Below are 6 crystals that contain lutetium with their Fermi velocity and density of states near the Fermi level. The values come from calculations with PBEsol, run in ABINIT. The crystal structures used here were relaxed beforehand with PBE. Unlike the other values, the mean atomic mass follows directly from the formula.

\begin{tabular}{lrrrr}
\hline
crystal & structure & mean Fermi velocity (×10⁵ m/s) & DOS within 0.2 eV of the Fermi level (states/eV per atom) & mean atomic mass (u) \\
\hline
LuTe & rock salt & 7.7 & 0.593 & 151.3 \\
LuS & rock salt & 9.2 & 0.425 & 103.5 \\
LuAu & CsCl type & 7.1 & 0.492 & 186.0 \\
LuSe & rock salt & 8.4 & 0.491 & 127.0 \\
LuHg & CsCl type & 5.4 & 0.686 & 187.8 \\
LuMg & CsCl type & 3.9 & 1.115 & 99.6 \\
\hline
\end{tabular}

Where the Fermi velocity is higher, the density of states near the Fermi level is mostly lower. Not every pair fits. For LuTe the Fermi velocity is 7.7 ×10⁵ m/s, for LuAu it is 7.1 ×10⁵ m/s, so LuTe has the higher Fermi velocity. Its density of states near the Fermi level, 0.593 states/eV per atom, is still higher than that of LuAu, 0.492 states/eV per atom. The Fermi velocity is highest for LuS (9.2 ×10⁵ m/s) and lowest for LuMg (3.9 ×10⁵ m/s). The Fermi velocity falls steadily in the series LuS 9.2 ×10⁵ m/s, LuSe 8.4 ×10⁵ m/s, LuTe 7.7 ×10⁵ m/s, in which one element moves down its group. The mean Fermi velocity is 8.4 ×10⁵ m/s for the 3 crystals that have the rock-salt structure and 5.5 ×10⁵ m/s for the rest.